For 8 crystals that contain tin, we calculated the minimum direct gaps. The calculations used PBEsol and were carried out in SIESTA 5.4.2. The calculations did not produce the mean atomic mass. It follows from the formula of each crystal.

```
crystal        structure  mean atomic mass (u)  minimum direct gap (eV)
HfPdSn      half-Heusler                 134.5                    1.255
HfSn3S8             R-3m                  65.9                    0.639
ZrHfSn2O6         P4/mmm                  60.3                    1.686
HfSnO4            P4/mmm                  60.2                    0.753
CaTiSnPbO6         F-43m                  51.0                    3.107
Sr3Ti2SnO9          Cmmm                  41.4                    2.568
SiGeSnN4      I2_12_12_1                  39.4                    1.765
Li2SnF6            P-31m                  27.4                    4.631
```

At the top of the minimum direct gap scale sits Li2SnF6, with 4.631 eV. At the bottom sits HfSn3S8, with 0.639 eV. The minimum direct gap and the mean atomic mass mostly pull in opposite directions. A larger minimum direct gap usually comes with a lower mean atomic mass. Compare CaTiSnPbO6 with SiGeSnN4. The minimum direct gap is 3.107 eV for CaTiSnPbO6 and 1.765 eV for SiGeSnN4. The mean atomic mass is 51.0 u for CaTiSnPbO6 and 39.4 u for SiGeSnN4. So CaTiSnPbO6 has the larger minimum direct gap but the higher mean atomic mass. On average, the minimum direct gap is 1.083 eV for the 4 crystals that contain hafnium. For the rest, it is 3.018 eV.

Whether all of these crystals can be made is a question these calculations leave open. Some exist only on paper.